This update covers 6 crystals of space group I-42d that contain tellurium, with the lattice parameter a and formation energy of each calculated with PET-OMat-S+D3(BJ) in UPET.

```
crystal  a (Å)  formation energy (eV/atom)
Hg2TeSe  6.368                       -0.12
Cd2TeSe  6.327                       -0.45
AlAuTe2  6.246                       -0.20
In2GeTe  6.379                       -0.10
Zn2TeSe  5.877                       -0.51
AlCuTe2  6.003                       -0.25
```

The lattice parameter a is largest for In2GeTe and smallest for Zn2TeSe, with values of 6.379 Å and 5.877 Å. On the whole, the lattice parameter a follows the formation energy upward, although some crystals may not fit the trend. Compare AlAuTe2 with Cd2TeSe. The formation energy is higher for AlAuTe2 (-0.20 eV/atom against -0.45 eV/atom), but the lattice parameter a of AlAuTe2 is smaller (6.246 Å against 6.327 Å). For Zn2TeSe 5.877 Å, Cd2TeSe 6.327 Å, Hg2TeSe 6.368 Å, with one element swapped for the next one down the group, the lattice parameter a increases step by step.